# Table of mean nearest-neighbour distance, band gap and electron affinity for films with (001) faces

The table below lists the calculated mean nearest-neighbour distance, band gap and electron affinity of 7 films with (001) faces, obtained with PBE in VASP 6.6.1.

```
crystal	crystal structure	film	mean nearest-neighbour distance (Å)	band gap (eV)	electron affinity (eV)
BaS(001)	rock salt	12.9 Å	3.14	2.2	2.06
KIO4(001)	I4_1/a	9.7 Å	1.98	2.5	5.34
MgC2(001)	I4/mmm	5.6 Å	1.58	3.2	3.63
Hf2Ge3O10(001)	–	7 Å, Hf at the surface	1.90	1.4	2.43
TlCl(001)	rock salt	16.3 Å	3.14	2.7	2.76
Mg3Zn2O5(001)	Immm	15.1 Å	2.09	1.2	4.49
BaAgO2(001)	Cmcm	4.4 Å	2.19	0.2	4.05
```

Comparing mean nearest-neighbour distance with band gap row by row, no consistent pattern appears. If only the 4 crystals that contain oxygen are taken, the mean band gap is 1.3 eV. Without them it is 2.7 eV. The band gap ranges from 0.2 eV for BaAgO2(001) up to 3.2 eV for MgC2(001).